# Crystals of two elements: minimum direct gaps

This section reports minimum direct gaps of 11 crystals of two elements, computed with RPBE in GPAW. The crystal structures had been relaxed with PBEsol before these calculations. The column of mean atomic mass is included for reference and is determined by composition alone.

| crystal | structure | minimum direct gap (eV) | mean atomic mass (u) |
|---|---|---|---|
| BN | wurtzite | 8.4 | 12.4 |
| TiO2 | P6_222 | 3.6 | 26.6 |
| AlN | P6_3/mmc | 3.5 | 20.5 |
| TiO2 | Pbcn | 2.8 | 26.6 |
| GaP | zinc blende | 2.1 | 50.3 |
| Mg2Si | antifluorite | 2.1 | 25.6 |
| GeO2 | Pbcn | 2.0 | 34.9 |
| ZnTe | zinc blende | 1.5 | 96.5 |
| AgCl | wurtzite | 1.4 | 71.7 |
| Si15Ge | P3m1 | 1.0 | 30.9 |
| Na3Sb | P6_3/mmc | 0.6 | 47.7 |

BN has the largest minimum direct gap in this set (8.4 eV). The smallest value is that of Na3Sb (0.6 eV). The mean atomic mass and the minimum direct gap broadly move in opposite directions: a higher mean atomic mass usually comes with a smaller minimum direct gap. A counterexample is GaP against Si15Ge: its mean atomic mass is higher (50.3 u against 30.9 u), but its minimum direct gap of 2.1 eV is larger than the 1.0 eV of Si15Ge.